Below are PET-OMAD-S values of elastic constant C13, Poisson's ratio, Debye temperature and volume per atom for 7 crystals of space group I-4m2, all calculated with UPET.

| crystal | C13 (GPa) | Poisson's ratio | elastic Debye temperature (K) | volume per atom (Å³) |
|---|---|---|---|---|
| Ga3Sb2As | 39.4 | 0.26 | 259.21 | 26.50 |
| In3Sb2As | 36.3 | 0.29 | 203.76 | 32.40 |
| Zn2CdO3 | 119.4 | 0.40 | 308.42 | 13.10 |
| MgHg2Te3 | 33.4 | 0.40 | 115.76 | 34.17 |
| TiWC | 138.0 | 0.31 | 414.06 | 12.57 |
| AlIn6As7 | 43.8 | 0.30 | 243.49 | 27.43 |
| Al3Sb2As | 40.9 | 0.27 | 298.53 | 26.94 |

TiWC has the highest elastic constant C13 (138.0 GPa) and MgHg2Te3 the lowest elastic constant C13 (33.4 GPa). A higher elastic constant C13 mostly goes with a higher Debye temperature, though not in every case.

AlIn6As7 runs against this trend: its elastic constant C13 is higher than that of Ga3Sb2As (43.8 GPa against 39.4 GPa), yet its Debye temperature is lower (243.49 K against 259.21 K). In the series Al3Sb2As 40.9 GPa, Ga3Sb2As 39.4 GPa, In3Sb2As 36.3 GPa, one element moves down its group, and the elastic constant C13 decreases with every step.